GPAW calculations at the PBE level supplied the density of states near the Fermi level and formation energy of the 13 crystals that contain lead collected here.

```
crystal    structure  DOS within 0.2 eV of the Fermi level (states/eV per atom)  formation energy (eV/atom)
Mg3PbS4        Pm-3m                                                       0.02                     -1.0701
SrZnPdPb2      I-4m2                                                       0.37                     -0.3213
AuPdPb4         I422                                                       0.46                     -0.1457
ScAuPb2      Heusler                                                       0.89                     -0.0788
CdAg2Pb         Pmm2                                                       0.31                      0.0469
AgAuPb6         R-3m                                                       0.45                      0.0689
Ge3SnPb2       I-4m2                                                       0.15                      0.1683
GeSnPb2          R3m                                                       0.26                      0.2008
SnPbSbN         P3m1                                                       0.31                      0.2085
SiGe3Pb4          Pm                                                       0.36                      0.3035
Ni2RuPb      Heusler                                                       1.47                      0.4094
SiPb        wurtzite                                                       0.07                      0.4398
GeSnPbC        P-4m2                                                       0.22                      0.7653
```

- Mg3PbS4 has the lowest formation energy in the set, -1.0701 eV/atom, while that of GeSnPbC is the highest, at 0.7653 eV/atom.
- There is no obvious trend linking formation energy to density of states near the Fermi level among these crystals.
- A mean formation energy of 0.3595 eV/atom for the 4 crystals that contain germanium stands against -0.0492 eV/atom for all the others.